Using SIESTA 5.4.2 with AM05, we calculated the formation energy, minimum direct gap and mean nearest-neighbour distance of 14 crystals that contain cadmium, and the results are collected in the table. Values of mean atomic mass follow from the formula alone.

| crystal | formation energy (eV/atom) | minimum direct gap (eV) | mean nearest-neighbour distance (Å) | mean atomic mass (u) |
|---|---|---|---|---|
| Mg4ZnCdO6 (P-3m1) | -2.2218 | 2.227 | 2.14 | 30.92 |
| BeCdO2 (P3m1) | -1.5982 | 0.716 | 1.78 | 38.36 |
| Zn4CdO5 (I-4m2) | -1.3561 | 0.500 | 2.00 | 45.39 |
| ScInCdO4 (R3m) | -2.1142 | 1.303 | 2.12 | 48.03 |
| Cd2GeSnO6 (R3) | -1.3612 | 0.556 | 2.00 | 51.22 |
| Zn3Cd2S5 (R3m) | -0.6129 | 1.601 | 2.38 | 58.13 |
| Rb2CdPbCl6 (P4/mmm) | -1.5071 | 2.520 | 2.87 | 70.32 |
| ZnCdSe2 (P3m1) | -0.5543 | 0.857 | 2.52 | 83.93 |
| Cd3TeSeS (Cm) | -0.4981 | 0.586 | 2.61 | 95.98 |
| LiAlCd2Te4 (I-42m) | -0.4980 | 1.693 | 2.69 | 96.14 |
| MgCd3Te2Se2 (P3m1) | -0.5841 | 0.611 | 2.71 | 96.83 |
| TiCdCu2Te4 (I-42m) | -0.1492 | 0.453 | 2.62 | 99.72 |
| Cd3PbSe4 (Amm2) | -0.4763 | 1.225 | 2.69 | 107.54 |
| AlCd2AuTe4 (I-42m) | -0.2138 | 0.494 | 2.70 | 119.90 |

As a rule, though not always, the entries with a larger mean nearest-neighbour distance also show a higher mean atomic mass. For Rb2CdPbCl6 (mean nearest-neighbour distance 2.87 Å, mean atomic mass 70.32 u) and TiCdCu2Te4 (mean nearest-neighbour distance 2.62 Å, mean atomic mass 99.72 u), the tendency fails: the larger mean nearest-neighbour distance belongs to Rb2CdPbCl6, yet its mean atomic mass is lower. Among all entries, Rb2CdPbCl6 shows the largest mean nearest-neighbour distance (2.87 Å) and BeCdO2 the smallest (1.78 Å).